This brief records the effective electron mass, effective hole mass, mean nearest-neighbour distance and band gap calculated for 8 crystals of four elements. All values came from r2SCAN calculations run in GPAW.

| crystal | structure | electron mass (mₑ) | hole mass (mₑ) | mean nearest-neighbour distance (Å) | band gap (eV) |
|---|---|---|---|---|---|
| AlGa3P3N | R3m | 0.2 | 0.27 | 2.15 | 0.371 |
| AlGa2P2N | I-4m2 | 0.2 | 0.30 | 2.20 | 1.055 |
| BeCdSeS | P3m1 | 0.2 | 0.44 | 2.30 | 1.562 |
| HfTi2SnO8 | Imm2 | 1.0 | 1.91 | 1.97 | 2.363 |
| NaLiMg2F6 | Amm2 | 0.6 | 2.28 | 2.01 | 8.057 |
| SrCaC2O6 | Pmc2_1 | 1.0 | 3.98 | 1.52 | 5.496 |
| ZrTiPb2O6 | Fm-3m | 0.8 | 0.47 | 2.15 | 2.750 |
| K2SnPbCl6 | P4/mmm | 0.2 | 0.14 | 3.00 | 1.443 |

Where the effective hole mass was larger, the band gap was usually larger too. AlGa3P3N (effective hole mass 0.27 mₑ, band gap 0.371 eV) and K2SnPbCl6 (effective hole mass 0.14 mₑ, band gap 1.443 eV) did not fit: the crystal with the larger effective hole mass had the smaller band gap. Of all entries, NaLiMg2F6 gave the largest band gap (8.057 eV) and AlGa3P3N the smallest (0.371 eV).